Ionisation energy, band gap and electron affinity calculated for films that contain oxygen

The ionisation energy, band gap and electron affinity of 16 films that contain oxygen are listed in the table below. All values were calculated at the HSE06 level with the unnamed code. The atomic positions and cell parameters had been optimized with PBEsol before these calculations were performed.

```
crystal             crystal structure                     film  ionisation energy (eV)  band gap (eV)  electron affinity (eV)
Sc2O3(0001)                     P-3m1                   16.6 Å                   7.966            5.5                     2.5
GdNbO4(001)                    I4_1/a                    8.3 Å                   8.190            5.3                     2.9
GeO2(0001)                     P3_121                   17.1 Å                   9.665            5.1                     4.6
Sr2ZrHfO6(100)                   I4/m                    5.7 Å                   6.217            4.9                     1.3
Cd2H2BrClO2(11-20)               P3m1                    9.2 Å                   7.599            4.0                     3.6
SiO2(100)                    P4_12_12                   10.1 Å                   8.159            4.0                     4.2
ZrTiO4(001)                      P2/c                   12.7 Å                   7.061            3.8                     3.2
LuGaO3(001)                      C2/m                   17.9 Å                   7.357            3.3                     4.1
Gd2O3(11-20)                    P-3m1                    5.6 Å                   4.348            3.0                     1.3
TiO2(001)                    I4_1/amd                   11.9 Å                   7.113            2.8                     4.3
Mg2ZnO3(11-20)                  P-3m1                    7.5 Å                   5.457            2.7                     2.8
ScIn2Cu3O6(010)                  C2/m                   14.8 Å                   4.790            1.7                     3.1
Ca4As2O(100)                   I4/mmm                    9.0 Å                   3.233            1.1                     2.1
La5Bi5Se2O18(001)                   –  10 Å, Se at the surface                   6.285            0.9                     5.3
Cu4SeO(110)                     P-43m                    9.9 Å                   5.870            0.7                     5.2
Hf2SO3(110)                         –   11 Å, S at the surface                   4.077            0.5                     3.5
```

On the whole, crystals with a larger band gap are found to have a higher ionisation energy. This tendency does not hold for Gd2O3(11-20) and La5Bi5Se2O18(001). Although Gd2O3(11-20) has the larger band gap of the two (3.0 eV against 0.9 eV), its ionisation energy, 4.348 eV, is lower than that of La5Bi5Se2O18(001), 6.285 eV. The trend is not followed by Sr2ZrHfO6(100) and LuGaO3(001) either. With 4.9 eV, Sr2ZrHfO6(100) has the larger band gap of the two (compared with 3.3 eV for LuGaO3(001)), but its ionisation energy of 6.217 eV is lower than that of LuGaO3(001), 7.357 eV. Of all entries, Sc2O3(0001) shows the largest band gap (5.5 eV) and Hf2SO3(110) the smallest (0.5 eV).